Calculated shear modulus and density of crystals that contain gold

This table holds calculated values of the shear modulus and density for 7 crystals that contain gold, obtained with LDA in SIESTA.

| crystal | structure | shear modulus (GPa) | density (g/cm³) |
|---|---|---|---|
| Al2AuPd | Heusler | 42.7 | 10.18 |
| Au3Pd | P-6m2 | 37.0 | 18.02 |
| Li2AuPd | Heusler | 36.9 | 10.41 |
| NaAu2 | cubic Laves | 35.4 | 11.86 |
| AlAu | R-3m | 28.0 | 11.46 |
| AuSn | NiAs type | 24.3 | 11.80 |
| LiAuS2 | Pnnm | 14.6 | 6.18 |

Comparing the density with the shear modulus, we see no consistent pattern in this table. The shear modulus ranges from 14.6 GPa for LiAuS2 to 42.7 GPa for Al2AuPd.